## Surface energy and density of states near the Fermi level of films that contain titanium

For each of 12 films that contain titanium, the table gives the surface energy and density of states near the Fermi level as calculated with PBEsol in the unnamed code.

```
crystal          crystal structure    film  surface energy (J/m²)  DOS within 0.2 eV of the Fermi level (states/eV per atom)
TiW2CN2(11-20)               P-6m2   5.7 Å                   3.59                                                       0.69
TiWC2(11-20)                  R-3m   4.6 Å                   3.49                                                       0.50
Ti4MoN5(100)                  C2/m   4.3 Å                   3.07                                                       0.67
TiNbC(11-20)                  P3m1   7.6 Å                   3.03                                                       0.82
TiReSi(10-10)                P-62m   7.8 Å                   2.99                                                       0.77
TiW(010)                      Cmmm   4.5 Å                   2.71                                                       1.64
TiAl5Ru6(010)                 Cmmm  12.7 Å                   2.51                                                       0.88
TiTa2Nb2N5(100)               C2/m   6.9 Å                   2.02                                                       0.44
TiTaAl4(010)                  Amm2   7.8 Å                   1.96                                                       0.51
TiAl4Mo(001)                  C2/m  12.1 Å                   1.85                                                       0.47
Ti3AlN4(11-20)                P3m1   8.0 Å                   1.74                                                       0.42
LaTiGe2(001)                  Cmcm  10.4 Å                   1.45                                                       1.04
```

Of all the entries, TiW(010) has the highest density of states near the Fermi level, at 1.64 states/eV per atom. The lowest density of states near the Fermi level, 0.42 states/eV per atom, is found for Ti3AlN4(11-20). In this table the surface energy and the density of states near the Fermi level show no clear relation.